For 10 crystals that contain platinum, the table gives density of states near the Fermi level and maximum atomic spin moment. Everything in it was computed with PBE in the unnamed plane-wave code.

| crystal | DOS within 0.2 eV of the Fermi level (states/eV per atom) | max. spin moment of an atom (μB) |
|---|---|---|
| Mn2Pt3Ir3B2 (P4mm) | 0.488 | 4.3 |
| MnPt3 (Cu3Au type) | 0.818 | 3.8 |
| Fe2CoPt (Immm) | 0.947 | 2.8 |
| FePt3 (Cu3Au type) | 1.076 | 3.3 |
| MnCoPdPt (Pmmm) | 1.124 | 3.5 |
| CoPt (P4/mmm) | 1.129 | 2.0 |
| FeNi3PtIr3 (P-4m2) | 1.202 | 2.6 |
| Ag2Pt3Ru5 (Cmmm) | 1.461 | 0.4 |
| CoNi6Pt (P4/mmm) | 1.481 | 1.9 |
| Ni3Pt (R-3m) | 1.597 | 0.8 |

Ni3Pt has the highest density of states near the Fermi level in the table (1.597 states/eV per atom), and Mn2Pt3Ir3B2 has the lowest density of states near the Fermi level (0.488 states/eV per atom). Going up in density of states near the Fermi level, the maximum atomic spin moment mostly goes down: a higher density of states near the Fermi level tends to come with a smaller maximum atomic spin moment. One exception is MnCoPdPt compared with Fe2CoPt: the density of states near the Fermi level of MnCoPdPt is higher (1.124 states/eV per atom against 0.947 states/eV per atom), but its maximum atomic spin moment is larger, at 3.5 μB against 2.8 μB. For the 3 crystals that contain manganese, the mean density of states near the Fermi level is 0.810 states/eV per atom. For all the others it is 1.270 states/eV per atom.